Mean nearest-neighbour distance and formation energy of crystals that contain cobalt

The table lists mean nearest-neighbour distance and formation energy for 12 crystals that contain cobalt, all calculated with PBEsol in VASP. These calculations do not show whether all of these crystals can be made. Some exist only on paper.

```
crystal	mean nearest-neighbour distance (Å)	formation energy (eV/atom)
Ti3Co (Cu3Au type)	2.74	-0.0221
CaMg9Co2 (P6/mmm)	2.72	0.0977
Co2Pt2SnSb (R3m)	2.58	0.0121
AlCoNiRu (I-4m2)	2.55	-0.1712
TiAl3CoNiRh2 (Amm2)	2.53	-0.7866
V13Co3 (P4/mmm)	2.51	-0.1213
Al4CdCo (Pmma)	2.46	-0.1878
Ti3NbCo8 (R3m)	2.44	-0.3132
Co3PtGe4 (Pm)	2.35	-0.3551
TiCoNi2Si8 (Cmmm)	2.34	-0.3463
CoP2 (Pa-3)	2.21	-0.4343
GaInCo6N2 (P4/mmm)	2.02	-0.2203
```

The highest formation energy in the table is that of CaMg9Co2 (0.0977 eV/atom), the lowest that of TiAl3CoNiRh2 (-0.7866 eV/atom). In crystals whose formation energy is higher, the mean nearest-neighbour distance is mostly larger. The trend fails for GaInCo6N2 and TiAl3CoNiRh2. Although the formation energy of GaInCo6N2 is higher (-0.2203 eV/atom, against -0.7866 eV/atom), its mean nearest-neighbour distance is smaller, at 2.02 Å against 2.53 Å. Averaged over the 3 crystals that contain nickel, the formation energy is -0.4347 eV/atom. The remaining crystals average -0.1716 eV/atom.